The density of states near the Fermi level and maximum atomic spin moment shown for these 7 point defects in crystals that contain nickel are calculated values, obtained with PBE in the unnamed code.

| crystal | crystal structure | defect | DOS within 0.4 eV of the Fermi level (states/eV per atom) | max. spin moment of an atom (μB) |
|---|---|---|---|---|
| NiCu3 | Fm-3m | Fe-doped, cell of 32 atoms | 0.574 | 2.7 |
| MnNiTeSe | P3m1 | 16.7% P | 0.602 | 3.5 |
| CrNiTe2 | P-3m1 | 8.33% Sb | 0.696 | 3.0 |
| Mn3Ni3AsP2 | P-6 | Al-doped, cell of 27 atoms | 0.703 | 2.5 |
| CoNiCu2 | Cm | 16.7% Pt | 0.996 | 1.7 |
| YNi5 | P6/mmm | Sr-doped, cell of 36 atoms | 1.151 | 0.4 |
| NiPd | R-3m | 5.56% Cd | 1.400 | 0.8 |

In most rows, density of states near the Fermi level and maximum atomic spin moment pull in opposite directions: a higher density of states near the Fermi level usually comes with a smaller maximum atomic spin moment. MnNiTeSe with 16.7% P and Fe-doped NiCu3 do not fit the pattern. The density of states near the Fermi level of MnNiTeSe with 16.7% P, 0.602 states/eV per atom, is higher than that of Fe-doped NiCu3, 0.574 states/eV per atom, but its maximum atomic spin moment is larger: 3.5 μB versus 2.7 μB. Across the table, densities of states near the Fermi level run from 0.574 states/eV per atom for Fe-doped NiCu3 to 1.400 states/eV per atom for NiPd with 5.56% Cd.